The table lists the density of states near the Fermi level and work function of 9 films that contain tungsten, calculated with LDA in Quantum ESPRESSO.

```
crystal       crystal structure                     film  DOS within 0.2 eV of the Fermi level (states/eV per atom)  work function (eV)
WP2(010)                 Cmc2_1                   22.2 Å                                                        0.3                 5.1
IrWO4(010)                 Cmmm                    9.9 Å                                                        0.4                 5.0
TiWC2(10-10)               R-3m                    4.4 Å                                                        0.5                 4.8
NbWO4(100)                 Cmmm                   13.9 Å                                                        0.5                 5.0
AlCoW(0001)              P3_112                   10.7 Å                                                        0.6                 4.8
TaV2W3(010)                Cmmm                    8.9 Å                                                        0.8                 5.1
WMo4(010)                  Fmmm                    8.8 Å                                                        0.9                 4.9
Nb2NiW3(100)                  –  10 Å, Ni at the surface                                                        1.0                 4.2
NbW(100)                      –  10 Å, Nb at the surface                                                        1.2                 4.2
```

As a rule, a larger work function goes with a lower density of states near the Fermi level, though the pattern is not strict. One counterexample is TaV2W3(010), whose work function of 5.1 eV is larger than that of TiWC2(10-10) (4.8 eV), although its density of states near the Fermi level, 0.8 states/eV per atom, is higher than the 0.5 states/eV per atom of TiWC2(10-10). Taking the 3 crystals that contain niobium as a group, their mean density of states near the Fermi level is 0.9 states/eV per atom. The remaining crystals average 0.6 states/eV per atom. The highest density of states near the Fermi level in the table belongs to NbW(100) (1.2 states/eV per atom), the lowest to WP2(010) (0.3 states/eV per atom).